**Band gap and volume per atom across crystals of space group P6_3mc**

What this table holds is the band gap and volume per atom of 10 crystals of space group P6_3mc. None of it is measured: every value comes from PBEsol calculations run in SIESTA 5.4.2.

| crystal | band gap (eV) | volume per atom (Å³) |
|---|---|---|
| Zn2CuO3 | 0.0 | 11.7 |
| WC | 0.0 | 12.5 |
| Li2SO | 0.0 | 12.2 |
| HfC | 0.0 | 14.3 |
| NbGaC2 | 0.2 | 13.5 |
| VGaC2 | 0.4 | 12.1 |
| TaGaC2 | 0.5 | 13.5 |
| CdZnS2 | 1.5 | 22.3 |
| SnSiO4 | 2.6 | 22.9 |
| MgS | 3.3 | 23.1 |

Looking across the table, a larger volume per atom tends to come with a larger band gap. The tendency does not hold for every pair. HfC has the larger volume per atom (14.3 Å³ against 12.1 Å³ for VGaC2), yet its band gap of 0.0 eV is smaller than that of VGaC2, at 0.4 eV.